Data for point defects in crystals that contain boron: distance to the site's neighbours, change in volume per atom and substitution energy

For 13 point defects in crystals that contain boron, the distance to the site's neighbours, change in volume per atom and substitution energy were calculated with PET-MAD-S 1.6, using UPET. The values are given in the table below.

| crystal | crystal structure | defect | mean distance to neighbours (Å) | change in volume (%) | substitution energy (eV) |
|---|---|---|---|---|---|
| LaBC | I4mm | Lu-doped, cell of 24 atoms | 2.72 | -2.830 | 0.2 |
| In2B2AsP3 | Pm | Ge-doped, cell of 32 atoms | 2.34 | -1.700 | -0.3 |
| TiB | Pnma | C-doped, cell of 32 atoms | 1.74 | -1.124 | 0.1 |
| InBP2 | R3m | Ge-doped, cell of 28 atoms | 2.00 | -0.844 | 1.5 |
| SrB6 | Pm-3m | Na-doped, cell of 56 atoms | 3.07 | -0.556 | 2.6 |
| LaB6 | Pm-3m | Sr-doped, cell of 28 atoms | 3.07 | 0.364 | 0.2 |
| ScNbIr6B | F-43m | Sn-doped, cell of 36 atoms | 2.88 | 0.452 | 1.4 |
| AlBN2 | P3m1 | Si-doped, −1% biaxial strain in the (0001) plane, cell of 36 atoms | 1.77 | 0.801 | -1.0 |
| HfB2 | P6/mmm | La-doped, cell of 54 atoms | 2.60 | 2.478 | 4.2 |
| YB6 | Pm-3m | P-doped, cell of 56 atoms | 1.86 | 2.478 | 3.3 |
| WB3 | R-3m | P-doped, cell of 32 atoms | 1.88 | 2.668 | 2.9 |
| YB4 | P4/mbm | Ga-doped, cell of 40 atoms | 1.97 | 3.472 | 4.5 |
| MoB4 | Immm | Cd-doped, cell of 25 atoms | 2.34 | 6.266 | 3.9 |

In this set, the substitution energy is highest for Ga-doped YB4 and lowest for Si-doped AlBN2, with values of 4.5 eV and -1.0 eV. For most entries, a larger change in volume per atom is accompanied by a higher substitution energy. An exception is found in Si-doped AlBN2 and Ge-doped InBP2: Si-doped AlBN2 has the larger change in volume per atom of the two (0.801 % against -0.844 %), yet its substitution energy is lower than that of Ge-doped InBP2 (-1.0 eV against 1.5 eV).

The defects are neutral, and their energies refer to atoms exchanged with the pure elements.